### Computed density and lattice parameter a across crystals with the spinel structure

Set: 11 crystals with the spinel structure. Quantities: density and lattice parameter a. Source: PET-OMat-S calculations in UPET.

```
crystal   density (g/cm³)  a (Å)
CaTi2S4              2.85  10.72
MgCr2O4              4.18   8.49
Al2CoO4              4.30   8.18
Ga2CdS4              4.33  10.53
Mn2SiO4              4.41   8.47
Fe2GeS4              4.48   9.75
Sc2FeSe4             4.57  11.03
TiFe2O4              4.62   8.63
Fe2SiO4              4.69   8.32
ZrFe2O4              5.04   8.89
HfFe2O4              6.76   8.86
```

The density spans from 2.85 g/cm³ for CaTi2S4 to 6.76 g/cm³ for HfFe2O4. In this set, the lattice parameter a does not follow the density. Sc2FeSe4 and TiFe2O4 have nearly the same density, 4.57 g/cm³ and 4.62 g/cm³. Their lattice parameter a differs clearly: 11.03 Å against 8.63 Å. TiFe2O4 4.62 g/cm³, ZrFe2O4 5.04 g/cm³, HfFe2O4 6.76 g/cm³. Here one element moves down its group, and the density rises each time.